On the elastic constant C13, minimum optical phonon frequency, maximum zone-centre phonon frequency without LO shift and Debye temperature of crystals of space group P6/mmm

The following table gives the calculated elastic constant C13, minimum optical phonon frequency, maximum zone-centre phonon frequency without LO shift and Debye temperature of 10 crystals of space group P6/mmm. The calculations were carried out with PBEsol in Quantum ESPRESSO 7.5.

| crystal | C13 (GPa) | min. optical phonon at Γ (cm⁻¹) | max. phonon at Γ, no LO shift (cm⁻¹) | elastic Debye temperature (K) |
|---|---|---|---|---|
| MnB2 | 136.72 | 389.49 | 888.69 | 962 |
| YCu5 | 97.18 | 50.04 | 288.10 | 355 |
| YGa2 | 47.64 | 35.25 | 276.33 | 371 |
| CaCu5 | 82.35 | 103.61 | 274.47 | 360 |
| SrPd5 | 96.59 | 62.93 | 257.57 | 310 |
| InNi | 61.79 | 73.75 | 246.16 | 336 |
| CaZn5 | 40.55 | 79.86 | 243.39 | 365 |
| NaZn2 | 25.29 | 71.75 | 203.48 | 276 |
| Zr | 51.07 | 66.64 | 147.85 | 306 |
| LaHg2 | 44.39 | 47.34 | 118.46 | 179 |

Of all entries, the elastic constant C13 of MnB2 is the highest, with 136.72 GPa. The elastic constant C13 of NaZn2 is the lowest, with 25.29 GPa. Crystals with a higher elastic constant C13 tend to have a higher maximum zone-centre phonon frequency without LO shift as well. The tendency does not hold for SrPd5 and YGa2. Here SrPd5 has the higher elastic constant C13 (96.59 GPa, against 47.64 GPa for YGa2), but its maximum zone-centre phonon frequency without LO shift, 257.57 cm⁻¹, is lower than the 276.33 cm⁻¹ found for YGa2.